The table below lists the transverse speed of sound and bulk modulus of 10 crystals that contain copper, all calculated with PBEsol in VASP.

| crystal | structure | transverse speed of sound (km/s) | bulk modulus (GPa) |
|---|---|---|---|
| TlCu4S3 | P4/mmm | 1.6 | 60 |
| Cu3AgBr4 | Pm-3m | 1.4 | 62 |
| CuTe | zinc blende | 1.0 | 66 |
| Zn3CuS4 | P-43m | 2.4 | 81 |
| Ga2Cu | P4/mmm | 2.1 | 83 |
| SrCu2O2 | I4_1/amd | 2.3 | 84 |
| SrCuPdGe2 | I-4m2 | 2.3 | 87 |
| Al2Cu | antifluorite | 3.8 | 103 |
| Sc2CuRu | P4/mmm | 2.9 | 128 |
| AlCu3 | Cu3Au type | 2.7 | 150 |

The bulk modulus and the transverse speed of sound go roughly hand in hand: a higher bulk modulus usually comes with a higher transverse speed of sound. The trend does not hold for CuTe and TlCu4S3. With 66 GPa, CuTe has the higher bulk modulus (against 60 GPa for TlCu4S3), but its transverse speed of sound is lower: 1.0 km/s against 1.6 km/s. The transverse speed of sound ranges from 1.0 km/s for CuTe to 3.8 km/s for Al2Cu.